This table collects calculated band gap and electron affinity for 9 films with (0001) faces. All values come from PBE+D3(BJ) calculations carried out in CP2K. The geometries were taken from an earlier relaxation with PBE.

```json
[
  {"crystal": "SiO2(0001)", "crystal structure": "P3_221", "film": "11.0 Å", "band gap (eV)": 4.248, "electron affinity (eV)": 4.22},
  {"crystal": "La2O3(0001)", "crystal structure": "P-3m1", "film": "6.2 Å", "band gap (eV)": 3.799, "electron affinity (eV)": 1.80},
  {"crystal": "Lu2O3(0001)", "crystal structure": "P-3m1", "film": "11.5 Å", "band gap (eV)": 3.687, "electron affinity (eV)": 2.79},
  {"crystal": "MgSiO3(0001)", "crystal structure": "R-3", "film": "4.6 Å", "band gap (eV)": 3.482, "electron affinity (eV)": 1.12},
  {"crystal": "Si3N4(0001)", "crystal structure": "P6_3/m", "film": "5.9 Å", "band gap (eV)": 2.517, "electron affinity (eV)": 3.83},
  {"crystal": "ZnSnO3(0001)", "crystal structure": "R-3", "film": "14.3 Å", "band gap (eV)": 1.646, "electron affinity (eV)": 5.39},
  {"crystal": "GaInO3(0001)", "crystal structure": "R-3", "film": "19.1 Å", "band gap (eV)": 1.499, "electron affinity (eV)": 4.71},
  {"crystal": "In2O3(0001)", "crystal structure": "R-3c", "film": "9.8 Å", "band gap (eV)": 1.316, "electron affinity (eV)": 5.17},
  {"crystal": "K2O(0001)", "crystal structure": "P-3", "film": "18.1 Å", "band gap (eV)": 0.752, "electron affinity (eV)": 1.06}
]
```

Of the crystals listed, ZnSnO3(0001) has the largest electron affinity, at 5.39 eV, and K2O(0001) the smallest, at 1.06 eV. The band gap and the electron affinity show no clear relation in this table.